**Crystals that contain magnesium: band gap and effective electron mass**

For this comparison I took 8 crystals that contain magnesium and calculated their band gap and effective electron mass with PW91, using FLEUR. The structures themselves come from an earlier relaxation with PBE. The mean atomic mass in the table follows from the formula alone, not from any calculation. Band gaps calculated with PW91 are usually smaller than measured ones.

| crystal | structure | mean atomic mass (u) | band gap (eV) | electron mass (mₑ) |
|---|---|---|---|---|
| MgZn3Se4 | P-43m | 67.04 | 1.392 | 0.11 |
| Mg3ZnSe4 | P-43m | 56.77 | 2.059 | 0.17 |
| MgTe | wurtzite | 75.95 | 2.356 | 0.17 |
| MgO | rock salt | 20.15 | 4.488 | 0.34 |
| Mg2SiGeO6 | R3 | 24.53 | 4.424 | 0.40 |
| Mg2HfGeO6 | R3 | 39.57 | 3.763 | 0.45 |
| MgH2 | rutile | 8.77 | 3.749 | 0.48 |
| MgF2 | rutile | 20.77 | 6.858 | 0.53 |

The band gap and the effective electron mass largely move in step: the larger the one, the larger the other, as a rule. The tendency does not hold for MgO compared with MgH2. Although the band gap of MgO is larger (4.488 eV against 3.749 eV), its effective electron mass, 0.34 mₑ, is smaller than the 0.48 mₑ of MgH2. MgF2 has the largest effective electron mass here (0.53 mₑ), while MgZn3Se4 sits at the other end with 0.11 mₑ.